Computed effective electron mass, lattice parameter b and minimum direct gap for crystals of space group Cm

The table lists the effective electron mass, lattice parameter b and minimum direct gap of 6 crystals of space group Cm, calculated with TPSS in VASP 6.6.1. The mean atomic mass requires no calculation beyond the formula and is given for reference.

| crystal | electron mass (mₑ) | b (Å) | mean atomic mass (u) | minimum direct gap (eV) |
|---|---|---|---|---|
| Sc3InO6 | 0.586 | 3.2018 | 34.57 | 3.70 |
| ScGa3O6 | 0.294 | 3.1323 | 35.01 | 2.75 |
| ScIn3O6 | 0.248 | 3.2834 | 48.54 | 1.86 |
| Y2GaN3 | 0.237 | 3.6739 | 48.26 | 1.21 |
| Ga3InO6 | 0.213 | 3.1930 | 42.00 | 1.85 |
| Ga5As4P | 0.042 | 4.0101 | 67.93 | 0.69 |

A larger effective electron mass is, for the most part, accompanied by a larger minimum direct gap. The tendency does not hold for Y2GaN3 compared with Ga3InO6. Although the effective electron mass of Y2GaN3 is larger, 0.237 mₑ as opposed to 0.213 mₑ, its minimum direct gap of 1.21 eV is smaller than the 1.85 eV of Ga3InO6. Averaged over the 3 crystals that contain scandium, the minimum direct gap is 2.77 eV. For the remaining crystals the mean is 1.25 eV.